In this round I calculated volume per atom and density for 14 crystals of space group P4/nmm using the unnamed code with r2SCAN+SOC, and I list the values here.

```json
[
  {"crystal": "TaWGe", "volume per atom (Å³)": 16.356, "density (g/cm³)": 14.80},
  {"crystal": "ThPb2", "volume per atom (Å³)": 31.025, "density (g/cm³)": 11.53},
  {"crystal": "ThBi2", "volume per atom (Å³)": 32.200, "density (g/cm³)": 11.17},
  {"crystal": "WSiAs", "volume per atom (Å³)": 15.415, "density (g/cm³)": 10.30},
  {"crystal": "ThSb2", "volume per atom (Å³)": 29.829, "density (g/cm³)": 8.82},
  {"crystal": "ThSbTe", "volume per atom (Å³)": 30.276, "density (g/cm³)": 8.80},
  {"crystal": "ThAs2", "volume per atom (Å³)": 24.209, "density (g/cm³)": 8.73},
  {"crystal": "ThAsTe", "volume per atom (Å³)": 27.654, "density (g/cm³)": 8.70},
  {"crystal": "ZrAg", "volume per atom (Å³)": 19.995, "density (g/cm³)": 8.27},
  {"crystal": "ThPTe", "volume per atom (Å³)": 26.619, "density (g/cm³)": 8.12},
  {"crystal": "MoSiAs", "volume per atom (Å³)": 15.361, "density (g/cm³)": 7.17},
  {"crystal": "NbAlC", "volume per atom (Å³)": 13.057, "density (g/cm³)": 5.59},
  {"crystal": "YScSb", "volume per atom (Å³)": 25.624, "density (g/cm³)": 5.52},
  {"crystal": "KCdSb", "volume per atom (Å³)": 32.236, "density (g/cm³)": 4.69}
]
```

The values of volume per atom do not follow the density in any obvious way. The density follows from two quantities, the mean atomic mass and the volume per atom. Dividing the first (in u) by the second (in Å³) and multiplying by 1.6605 gives g/cm³.